This memo reports the defect formation energy, outward shift of the neighbours and maximum shift of a host atom of 10 gallium vacancies. All values were calculated with LDA using GPAW.

\begin{tabular}{lrrrrr}
\hline
crystal & crystal structure & defect & defect formation energy (eV) & mean outward shift of neighbours (Å) & max. shift of a host atom (Å) \\
\hline
AlGa3Sb4 & R3m & Ga vacancy (site 1 of 3), cell of 31 atoms & 2.0 & -0.299 & 0.390 \\
AlGa3Sb2As2 & P3m1 & Ga vacancy (next to 1 As and 3 Sb), cell of 31 atoms & 1.9 & -0.327 & 0.361 \\
AlGa4As5 & Cm & Ga vacancy (site 1 of 4), cell of 29 atoms & 3.5 & -0.295 & 0.331 \\
Ga2CS & R3m & Ga vacancy (4-fold site), cell of 27 atoms & 3.3 & 0.325 & 0.325 \\
GaIn2As3 & I-4m2 & Ga vacancy, cell of 29 atoms & 3.2 & -0.284 & 0.295 \\
GaAlP2 & Cm & Ga vacancy (site 2 of 2), cell of 31 atoms & 4.4 & -0.092 & 0.178 \\
GaCu2BSe4 & I-4 & Ga vacancy, cell of 31 atoms & 2.2 & -0.163 & 0.166 \\
YTi2Ga4 & I4/mmm & Ga vacancy, cell of 27 atoms & 2.3 & -0.028 & 0.159 \\
Ga3Ru & P4\_2/mnm & Ga vacancy (2-fold site), cell of 31 atoms & 2.3 & 0.064 & 0.117 \\
GaInTe2 & R-3m & Ga vacancy, cell of 27 atoms & 0.2 & -0.029 & 0.104 \\
\hline
\end{tabular}

In general, crystals with a larger maximum shift of a host atom have a smaller outward shift of the neighbours, although the relation is not strict. The tendency is not followed by the Ga vacancy in Ga2CS and the Ga vacancy in GaCu2BSe4. Here the Ga vacancy in Ga2CS has the larger maximum shift of a host atom, 0.325 Å compared with 0.166 Å, while its outward shift of the neighbours of 0.325 Å is larger than the value of -0.163 Å for the Ga vacancy in GaCu2BSe4. The Ga vacancy in AlGa4As5 and the Ga vacancy in Ga2CS have almost equal maximum shifts of a host atom, 0.331 Å and 0.325 Å. Their outward shifts of the neighbours, however, are clearly different: -0.295 Å and 0.325 Å.

Defect energies are stated for neutral defects, with atoms exchanged with the pure elements.